Calculated bulk modulus, maximum zone-centre phonon frequency without LO shift and volume per atom of crystals that contain indium

Listed below are 8 crystals that contain indium together with their bulk modulus, maximum zone-centre phonon frequency without LO shift and volume per atom, as calculated with SevenNet-l3i5 in SevenNet 0.13.0. Only the mean atomic mass is not a calculated quantity here. It is determined by the chemical formula.

| crystal | bulk modulus (GPa) | max. phonon at Γ, no LO shift (cm⁻¹) | volume per atom (Å³) | mean atomic mass (u) |
|---|---|---|---|---|
| Ca2In2O5 (C2/c) | 101.3 | 724 | 14.19 | 43 |
| Sc4In3N7 (C2/m) | 187.0 | 550 | 12.22 | 44 |
| Zr3Ti3In2C2 (Pmmm) | 138.8 | 546 | 17.13 | 67 |
| Mg2InN (R-3m) | 59.5 | 408 | 17.53 | 44 |
| Al2Ga3InP6 (Pm) | 71.7 | 401 | 21.67 | 47 |
| AlGaInP3 (Imm2) | 67.0 | 392 | 22.65 | 51 |
| In2PF (P4/nmm) | 49.3 | 238 | 22.03 | 70 |
| InCuAgSn (Pmn2_1) | 58.9 | 153 | 21.02 | 101 |

Of the crystals in the table, Sc4In3N7 has the highest bulk modulus, at 187.0 GPa, and In2PF the lowest, at 49.3 GPa. On the whole, the bulk modulus is higher in crystals whose maximum zone-centre phonon frequency without LO shift is higher, although not in every case.

A counterexample is provided by Ca2In2O5 and Sc4In3N7. With a maximum zone-centre phonon frequency without LO shift of 724 cm⁻¹, Ca2In2O5 lies above Sc4In3N7 at 550 cm⁻¹, but its bulk modulus, at 101.3 GPa, is lower than the 187.0 GPa found for Sc4In3N7. The 3 crystals that contain phosphorus have a mean bulk modulus of 62.7 GPa, the others one of 109.1 GPa.